# Crystals that contain iron: computed mean nearest-neighbour distance, maximum atomic spin moment and formation energy

This entry collects mean nearest-neighbour distance, maximum atomic spin moment and formation energy of 18 crystals that contain iron, each obtained with PBEsol in VASP 6.6.1.

| crystal | structure | mean nearest-neighbour distance (Å) | max. spin moment of an atom (μB) | formation energy (eV/atom) |
|---|---|---|---|---|
| LaZn2Fe | P4/mmm | 2.68 | 2.340 | 0.0469 |
| Ta7Fe6 | R-3m | 2.54 | 1.211 | −0.2105 |
| FeIr2Sn | Heusler | 2.69 | 2.985 | 0.0787 |
| FePt | CsCl type | 2.61 | 2.961 | −0.0102 |
| FeNiAs | P-62m | 2.31 | 1.532 | −0.1929 |
| Fe6Co5Pt | Pmmm | 2.43 | 2.745 | −0.0191 |
| CrFeTe2 | Pmma | 2.68 | 2.799 | 0.0899 |
| KLaHfFeO6 | F-43m | 2.06 | 1.637 | −2.6282 |
| Mn4Al5Fe | P4/mmm | 2.53 | 2.220 | −0.2626 |
| FeCoNiPt | P4mm | 2.42 | 2.851 | 0.0248 |
| FeCoCu | P3m1 | 2.44 | 2.023 | 0.1172 |
| Fe2CoNi | Pmma | 2.47 | 2.480 | 0.0100 |
| Sc2AlFeO6 | Fm-3m | 1.96 | 0.942 | −2.4678 |
| FePb2BiO6 | Fm-3m | 2.10 | 2.342 | −1.1013 |
| Fe2CoNi2Pt3 | Fmm2 | 2.57 | 2.851 | −0.0810 |
| Mn6Fe3Si2Ge | P-3m1 | 2.39 | 2.056 | −0.2615 |
| Fe3Co | P4/mmm | 2.42 | 2.520 | −0.0203 |
| FeNiO2 | P4/mmm | 2.08 | 3.734 | −0.7305 |

As a rule, though not strictly, formation energies and mean nearest-neighbour distances rise together in this table. The tendency does not hold for FeCoNiPt and Ta7Fe6. With a higher formation energy (0.0248 eV/atom against −0.2105 eV/atom), FeCoNiPt still has a smaller mean nearest-neighbour distance (2.42 Å against 2.54 Å). FeCoCu and FePt likewise break the trend. The formation energy of FeCoCu is higher, at 0.1172 eV/atom compared with −0.0102 eV/atom, whereas its mean nearest-neighbour distance is smaller: 2.44 Å against 2.61 Å for FePt.